**Band gaps of crystals that contain potassium: calculated values**

I calculated the band gaps of 18 crystals that contain potassium with SCAN, using VASP, and the values are collected below. I used structures that had been relaxed beforehand with PBE. Only the mean atomic mass is not a calculated quantity here, since it follows from the formula.

| crystal | structure | band gap (eV) | mean atomic mass (u) |
|---|---|---|---|
| CsKBa4As2Br4 | Imm2 | 1.3 | 99.2 |
| KGdCr2O6 | P4/mmm | 0.0 | 39.6 |
| K2NbSbO6 | Fm-3m | 2.3 | 38.9 |
| KNb2BiO6 | P4/mmm | 0.0 | 53.0 |
| K2NbVO6 | Fm-3m | 0.8 | 31.8 |
| KNaLa2Ti4O12 | Imm2 | 2.5 | 36.2 |
| KZr2BiO6 | Pmm2 | 3.6 | 52.7 |
| KCl | rock salt | 5.7 | 37.3 |
| KInTe2 | I4/mcm | 1.3 | 102.3 |
| KLuSn2O6 | Amm2 | 1.5 | 54.7 |
| KNbCu2Se4 | Ama2 | 1.6 | 71.9 |
| K3NaAu8 | P3m1 | 0.0 | 143.0 |
| K2PdF4 | I4/mmm | 0.0 | 37.2 |
| KFeS2 | C2/c | 1.2 | 39.8 |
| KNbS3 | R3m | 0.6 | 45.6 |
| KLi2Ta2Nb2AgO12 | R3 | 2.7 | 45.0 |
| KBa2AsBr2 | P-6m2 | 1.4 | 91.4 |
| K3NaPb8 | P3m1 | 0.0 | 149.8 |

The mean atomic mass hardly separates KCl (37.3 u) from K2PdF4 (37.2 u), but the band gap does, at 5.7 eV and 0.0 eV. Across these crystals, the band gap shows no clear dependence on the mean atomic mass. I cannot tell from calculations of this kind whether all of these crystals can be made, and some exist only on paper.